### Mean nearest-neighbour distance, surface energy and density of states near the Fermi level of films with (110) faces

Data: mean nearest-neighbour distance, surface energy and density of states near the Fermi level of 6 films with (110) faces, each value calculated in the unnamed code with r2SCAN+D3(BJ)-ATM.

<table>
<tr><th>crystal</th><th>crystal structure</th><th>film</th><th>mean nearest-neighbour distance (Å)</th><th>surface energy (J/m²)</th><th>DOS within 0.2 eV of the Fermi level (states/eV per atom)</th></tr>
<tr><td>PdPt2(110)</td><td>I4/mmm</td><td>7.8 Å</td><td>2.724</td><td>2.197</td><td>1.660</td></tr>
<tr><td>Mo(110)</td><td>bcc</td><td>15.5 Å</td><td>2.677</td><td>3.280</td><td>0.684</td></tr>
<tr><td>IrO2(110)</td><td>Pa-3</td><td>8.6 Å</td><td>1.944</td><td>2.488</td><td>0.645</td></tr>
<tr><td>VO2(110)</td><td>P4_2/mnm</td><td>9.6 Å</td><td>1.845</td><td>0.738</td><td>0.359</td></tr>
<tr><td>HfTaNbC3(110)</td><td>I4mm</td><td>9.0 Å</td><td>2.160</td><td>1.800</td><td>0.227</td></tr>
<tr><td>Sc5As4Se(110)</td><td>I4/m</td><td>12.1 Å</td><td>2.614</td><td>1.398</td><td>0.217</td></tr>
</table>

The surface energy and the density of states near the Fermi level tend to rise together. Compare Mo(110) with PdPt2(110): the surface energy is 3.280 J/m² and 2.197 J/m², so Mo(110) has the higher surface energy. The density of states near the Fermi level of Mo(110) (0.684 states/eV per atom) is nevertheless lower than that of PdPt2(110) (1.660 states/eV per atom). The density of states near the Fermi level ranges from 0.217 states/eV per atom for Sc5As4Se(110) to 1.660 states/eV per atom for PdPt2(110).